Drude plasma energy, product of resistivity and mean free path and elastic constant C11 across a set of crystals with the bcc structure

Calculated with PBEsol in GPAW, the Drude plasma energy, product of resistivity and mean free path and elastic constant C11 of 7 crystals with the bcc structure are collected in the table below.

| crystal | Drude plasma energy (eV) | resistivity × mean free path (×10⁻¹⁶ Ω m²) | C11 (GPa) |
|---|---|---|---|
| Ba | 3.0 | 22.9 | 12.87 |
| Li | 6.7 | 9.5 | 14.82 |
| Tl | 8.8 | 8.9 | 42.16 |
| Ag | 9.3 | 8.1 | 110.14 |
| V | 8.3 | 3.4 | 286.77 |
| Mo | 8.8 | 5.9 | 491.45 |
| W | 7.8 | 7.9 | 547.15 |

The product of resistivity and mean free path and the elastic constant C11 tend to move in opposite directions: crystals with a larger product of resistivity and mean free path mostly show a lower elastic constant C11. With a product of resistivity and mean free path of 7.9 ×10⁻¹⁶ Ω m², W exceeds V (3.4 ×10⁻¹⁶ Ω m²) in this respect, yet the elastic constant C11 of W, 547.15 GPa, is higher than that of V, 286.77 GPa. Of all entries, W shows the highest elastic constant C11 and Ba the lowest, with 547.15 GPa and 12.87 GPa respectively.